For 10 point defects in crystals that contain zirconium, the maximum shift of a host atom and outward shift of the neighbours were computed with EAM in LAMMPS 22 Jul 2025, and the results appear in the table.

```
crystal,crystal structure,defect,max. shift of a host atom (Å),mean outward shift of neighbours (Å)
ZrAg,R-3m,"Ag-on-Zr antisite, cell of 32 atoms",0.030,0.0
ZrFe2,cubic Laves,"Fe vacancy, cell of 23 atoms",0.056,-0.1
ZrAl3,I4/mmm,"Al-on-Zr antisite, cell of 36 atoms",0.060,0.0
Zr2Ni,I4/mcm,"Ni vacancy, cell of 23 atoms",0.045,0.0
ZrMo2,I4_1/amd,"Zr-on-Mo antisite, −0.8% biaxial strain in the (001) plane, cell of 24 atoms",0.047,0.0
ZrW2,I4_1/amd,"W-on-Zr antisite, −2.4% biaxial strain in the (001) plane, cell of 24 atoms",0.030,0.0
ZrNi5,F-43m,"Zr-on-Ni antisite (16-fold site), cell of 24 atoms",0.077,0.0
ZrAl2,P6_3/mmc,"Al vacancy (site 2 of 2), cell of 35 atoms",0.294,-0.3
ZrNi2,cubic Laves,"Ni vacancy, cell of 23 atoms",0.098,-0.1
Zr2Al,I4/mcm,"Al vacancy, −0.8% biaxial strain in the (001) plane, cell of 23 atoms",0.151,-0.1
```

The maximum shift of a host atom and the outward shift of the neighbours tended to move in opposite directions in this table. Not every pair followed this tendency. The Zr-on-Ni antisite in ZrNi5 had the larger maximum shift of a host atom (0.077 Å against 0.056 Å for the Fe vacancy in ZrFe2), yet its outward shift of the neighbours was larger: 0.0 Å against -0.1 Å. For the 3 crystals that contain aluminium, the average maximum shift of a host atom was 0.168 Å. The remaining crystals averaged 0.055 Å.